### Calculated distance to the site's neighbours, maximum gap near the Fermi level and change in volume per atom for point defects in crystals that contain tellurium

The following table gives the distance to the site's neighbours, maximum gap near the Fermi level and change in volume per atom for 8 point defects in crystals that contain tellurium. The values are results of PBE calculations run in the unnamed code.

```
crystal	crystal structure	defect	mean distance to neighbours (Å)	max. gap near the Fermi level (eV)	change in volume (%)
Mg2ZnCd4HgTe8	Imm2	6.25% Sb	2.782	0.44	-0.01
Zn4Cd2Te3S3	Cm	In-doped, cell of 36 atoms	2.733	0.44	0.99
MgZnCd4Te6	Cm	Al-doped, cell of 36 atoms	2.709	0.82	-0.11
Mg2ZnCdTe4	P1	In-doped, cell of 32 atoms	2.993	0.88	2.22
ZnTe	zinc blende	3.7% Al	2.688	1.02	0.92
MgMnTe2	P-4m2	In-doped, cell of 32 atoms	2.968	1.08	0.96
Ga2TeS2	I4_1md	12.5% As	2.460	1.28	-0.54
Cs2MnTe2	C2/c	Ag-doped, cell of 30 atoms	2.876	1.53	0.60
```

The largest change in volume per atom in the table belongs to In-doped Mg2ZnCdTe4 (2.22 %), whereas the smallest change in volume per atom is found for Ga2TeS2 with 12.5% As (−0.54 %). The data suggest that change in volume per atom and distance to the site's neighbours are linked, in the sense that a larger distance to the site's neighbours is mostly found together with a larger change in volume per atom. The trend does not hold for all pairs. The change in volume per atom of In-doped Zn4Cd2Te3S3 is larger than that of Ag-doped Cs2MnTe2 (0.99 % against 0.60 %), but its distance to the site's neighbours is smaller (2.733 Å against 2.876 Å).